The table below gathers 9 crystals that contain selenium and gives their Debye temperature, density and Poisson's ratio, all calculated with Stillinger-Weber in LAMMPS.

| crystal | elastic Debye temperature (K) | density (g/cm³) | Poisson's ratio |
|---|---|---|---|
| CdHg3TeSeS2 (Amm2) | 189 | 7.35 | 0.3268 |
| Cd3HgTe2Se2 (Pmm2) | 196 | 6.42 | 0.2984 |
| Cd5Te4Se (Imm2) | 199 | 5.86 | 0.2916 |
| HgCdSe2 (P-4m2) | 205 | 7.00 | 0.2977 |
| Zn5HgTe4Se2 (P3m1) | 220 | 6.09 | 0.3299 |
| ZnCd2HgSe4 (Cm) | 234 | 6.32 | 0.2897 |
| ZnCdSe2 (Pmc2_1) | 262 | 5.55 | 0.2854 |
| ZnCd2HgSe2S2 (Aem2) | 262 | 5.92 | 0.2864 |
| Cd4SeS3 (Amm2) | 309 | 5.08 | 0.2316 |

There is a general trend linking the two properties. Crystals whose Poisson's ratio is higher mostly have a Debye temperature that is lower. The trend does not always hold. Zn5HgTe4Se2 has a higher Poisson's ratio than Cd3HgTe2Se2 (0.3299 against 0.2984), yet its Debye temperature is higher: 220 K compared with 196 K.

Taken as a group, the 6 crystals that contain mercury reach an average Poisson's ratio of 0.3048, whereas the rest average 0.2695. Of all the crystals listed, Zn5HgTe4Se2 has the highest Poisson's ratio, namely 0.3299, and Cd4SeS3 the lowest, namely 0.2316.